This table holds calculated values of c-axis product of resistivity and mean free path, volume per atom, c-axis Drude plasma energy and basal-plane phonon-limited resistivity at 300 K for 6 crystals of two elements. The calculations used PBEsol and were run in the unnamed code.

```json
[
  {"crystal": "AgAu", "structure": "P4/mmm", "c-axis product of resistivity and mean free path (×10⁻¹⁶ Ω m²)": 9.819, "volume per atom (Å³)": 16.782, "c-axis Drude plasma energy (eV)": 8.4, "basal-plane phonon-limited resistivity at 300 K (μΩ cm)": 2},
  {"crystal": "Al5Ag", "structure": "P4/mmm", "c-axis product of resistivity and mean free path (×10⁻¹⁶ Ω m²)": 10.297, "volume per atom (Å³)": 16.210, "c-axis Drude plasma energy (eV)": 7.6, "basal-plane phonon-limited resistivity at 300 K (μΩ cm)": 4},
  {"crystal": "AlAg", "structure": "R-3m", "c-axis product of resistivity and mean free path (×10⁻¹⁶ Ω m²)": 11.795, "volume per atom (Å³)": 16.204, "c-axis Drude plasma energy (eV)": 7.1, "basal-plane phonon-limited resistivity at 300 K (μΩ cm)": 7},
  {"crystal": "IrRu", "structure": "P4/nmm", "c-axis product of resistivity and mean free path (×10⁻¹⁶ Ω m²)": 4.774, "volume per atom (Å³)": 13.697, "c-axis Drude plasma energy (eV)": 9.0, "basal-plane phonon-limited resistivity at 300 K (μΩ cm)": 7},
  {"crystal": "IrRu5", "structure": "R32", "c-axis product of resistivity and mean free path (×10⁻¹⁶ Ω m²)": 4.330, "volume per atom (Å³)": 13.433, "c-axis Drude plasma energy (eV)": 8.6, "basal-plane phonon-limited resistivity at 300 K (μΩ cm)": 8},
  {"crystal": "Ru3Mo", "structure": "P-6m2", "c-axis product of resistivity and mean free path (×10⁻¹⁶ Ω m²)": 6.463, "volume per atom (Å³)": 13.823, "c-axis Drude plasma energy (eV)": 6.5, "basal-plane phonon-limited resistivity at 300 K (μΩ cm)": 15}
]
```

No crystal in the table exceeds the volume per atom of AgAu, and none falls below that of IrRu5. The volume per atom and the basal-plane phonon-limited resistivity at 300 K tend to move in opposite directions. Where the volume per atom is larger, the basal-plane phonon-limited resistivity at 300 K is mostly lower. An exception appears between Ru3Mo (volume per atom 13.823 Å³, basal-plane phonon-limited resistivity at 300 K 15 μΩ cm) and IrRu (volume per atom 13.697 Å³, basal-plane phonon-limited resistivity at 300 K 7 μΩ cm). The volume per atom is larger for Ru3Mo, but its basal-plane phonon-limited resistivity at 300 K is higher. Crystals that contain ruthenium (3 in the table) reach a mean volume per atom of 13.651 Å³, compared with 16.399 Å³ for the rest. IrRu and Ru3Mo have nearly the same volume per atom, 13.697 Å³ and 13.823 Å³, but clearly different basal-plane phonon-limited resistivities at 300 K, 7 μΩ cm and 15 μΩ cm.